Calculations with rVV10 in Quantum ESPRESSO provided the band gaps of 15 crystals that contain nitrogen, which are summarized in the table below. Before these calculations, all structures were relaxed with r2SCAN. The mean atomic mass listed in the table is not a calculated result. It follows directly from the chemical formula.

```
crystal,mean atomic mass (u),band gap (eV)
ZrWMo2N4 (P2/m),65.37,0.00
Ti2TaNbV2N6 (C2),46.29,0.00
ZrWN2 (P-6),75.77,0.00
In4SbP2N (Pmm2),82.12,0.00
Ti3AlN4 (R-3m),28.33,0.00
Nb6SiC2N3 (Amm2),54.30,0.00
ZrVCN (R3m),42.05,0.00
YSc2Al3N6 (P2/m),28.65,0.79
ScGaIn2N4 (Pm),50.04,0.87
Zn2GeSnN4 (Pc),47.27,0.88
ZnGaNO (Pmc2_1),41.28,1.14
Zn4SiGeSn2N8 (P1),44.48,1.24
KN3 (R-3m),20.28,3.84
NaN3 (R-3m),16.25,3.89
AlGaB2N4 (Cm),21.79,4.07
```

The mean atomic mass and the band gap tend to move in opposite directions: a higher mean atomic mass usually comes with a smaller band gap. An exception is found in Zn2GeSnN4 and Ti3AlN4. The mean atomic mass is 47.27 u for Zn2GeSnN4 and 28.33 u for Ti3AlN4, so Zn2GeSnN4 has the higher mean atomic mass, while its band gap, 0.88 eV, is larger than that of Ti3AlN4, 0.00 eV. The 3 crystals that contain zirconium have a mean band gap of 0.00 eV, the others one of 1.39 eV.

Whether each of these crystals can be made is not answered by calculations of this type, and some exist only on paper.